Band gaps in a set of crystals of space group Pm that contain nitrogen

Calculations with LDA, run in GPAW, provide the band gaps of the 8 crystals of space group Pm that contain nitrogen listed below. Mean atomic masses are fixed by the chemical formula and therefore require no calculation.

```
crystal	mean atomic mass (u)	band gap (eV)
Nb2W3C2N3	80.3	0.00
GeSn5N8	55.6	0.40
Ge3Sn3N8	49.0	0.89
SnH5CIBr2N2	37.5	0.94
Hf3GeSn4N8	74.7	1.27
ZnGa6SiN8	39.0	1.72
SiC2N4	15.4	2.50
Ge2SiN4	32.8	3.18
```

As a rule, those crystals whose band gap is larger have a mean atomic mass that is lower. Not every pair follows the trend. Hf3GeSn4N8, whose band gap is larger than that of Ge3Sn3N8 (1.27 eV versus 0.89 eV), has a mean atomic mass of 74.7 u, which is higher than the 49.0 u found for Ge3Sn3N8. Averaged over the 3 crystals that contain silicon, the band gap is 2.47 eV. For the remaining crystals the average is 0.70 eV.

With LDA, band gaps typically come out smaller than measured. Not every crystal considered here is necessarily one that can be made, because calculations of this kind do not show this, and some exist only on paper.